## Computed longitudinal speed of sound and elastic constant C12 of crystals that contain gallium

Collected below are the longitudinal speed of sound and elastic constant C12 of 9 crystals that contain gallium, obtained from MACE-MPA-0 calculations carried out with MACE 0.3.16.

```
crystal     structure  longitudinal speed of sound (km/s)  C12 (GPa)
SrGa2Pd2       I4/mmm                                 3.5       29.2
Ga6O             R-3m                                 3.8       32.6
GaIn2SbAs2      I-4m2                                 3.8       23.4
AlGaAg2S4         I-4                                 4.5       54.0
Ga5AsP3N          R3m                                 5.2       61.3
GaIn2Cu3O6      P-3m1                                 5.4       80.6
GaCuO2       P6_3/mmc                                 5.8       69.2
Sc2GaInO6       P-6m2                                 7.0      153.8
VGaO3             R3c                                 7.2      176.8
```

A higher elastic constant C12 generally goes along with a higher longitudinal speed of sound in this table. The tendency is not without exceptions. Thus SrGa2Pd2 has a higher elastic constant C12 than GaIn2SbAs2 (29.2 GPa against 23.4 GPa), yet its longitudinal speed of sound is lower: 3.5 km/s compared with 3.8 km/s. Within this set, VGaO3 shows the highest elastic constant C12 and GaIn2SbAs2 the lowest.